The formation energy, mean nearest-neighbour distance and density were calculated for 9 crystals that contain tin. The method is MACE-MPA-0. The program is MACE 0.3.16. The mean atomic mass comes from the formula, not from the calculations.

| crystal | structure | formation energy (eV/atom) | mean nearest-neighbour distance (Å) | mean atomic mass (u) | density (g/cm³) |
|---|---|---|---|---|---|
| Ba3Ti2SnO9 | Amm2 | -2.916 | 2.152 | 51 | 6.25 |
| Ba3GeSnB6O16 | P1 | -2.601 | 1.619 | 34 | 4.45 |
| TiSnO3 | Imma | -2.359 | 2.099 | 43 | 5.75 |
| MgSnO3 | Pca2_1 | -2.174 | 2.064 | 38 | 5.61 |
| Mg2SiSnN4 | Aem2 | -0.742 | 1.877 | 31 | 4.13 |
| TaRu2Sn | Heusler | -0.294 | 2.735 | 125 | 13.23 |
| Ti2NiSn | Ama2 | -0.286 | 2.628 | 68 | 6.92 |
| AuSn3 | Cu3Au type | 0.027 | 3.283 | 138 | 9.18 |
| Ga3Sn | Cm | 0.037 | 2.598 | 82 | 5.95 |

The density ranges from 4.13 g/cm³ for Mg2SiSnN4 to 13.23 g/cm³ for TaRu2Sn. Crystals with a larger mean nearest-neighbour distance mostly have a higher density. Compare Mg2SiSnN4 and Ba3GeSnB6O16. Mg2SiSnN4 has a larger mean nearest-neighbour distance, 1.877 Å against 1.619 Å. Yet its density is lower, 4.13 g/cm³ against 4.45 g/cm³.